## Mean nearest-neighbour distance, density and band gap for crystals that contain strontium

For 16 crystals that contain strontium, I calculated the mean nearest-neighbour distance, density and band gap with PBE, using the unnamed code. The values are collected below.

```
crystal        structure  mean nearest-neighbour distance (Å)  density (g/cm³)  band gap (eV)
Sr3CaNb2O9         P-3m1                               2.1344            4.804           2.96
SrSnO3              Imma                               2.1698            6.149           1.64
SrHf2SnO6           Pmm2                               2.1451            7.551           3.20
BaSr2MgSn2O8       P-3m1                               2.0867            5.248           2.22
SrCaNbFeO6         F-43m                               2.1494            4.898           0.00
Ba3SrH6Se12N2        P-6                               1.9243            4.196           0.18
BaSr2Zr3O9         P-3m1                               2.2560            5.491           3.27
SrIr2PbO6         Pmn2_1                               2.1236           10.132           0.00
SrCa3LiGaAs4          Cm                               2.7029            3.834           0.16
Sr3CaLiGaAs4          Cm                               2.7397            4.144           0.15
SrZrHfPbO6           I-4                               2.2077            7.718           3.41
Sr2HfTiO6           Amm2                               2.0778            6.122           2.90
SrNb3O6              R3m                               2.1266            6.289           0.00
Sr2HgSn           I4/mmm                               3.5083            6.177           0.32
SrZnGaPt             R3m                               2.7354            7.478           0.00
SrZrO3            I4/mcm                               2.2083            5.317           3.66
```

The density and the mean nearest-neighbour distance vary largely independently of each other in these data. A mean density of 4.420 g/cm³ is found for the 4 crystals that contain calcium, compared with 6.489 g/cm³ for the remainder.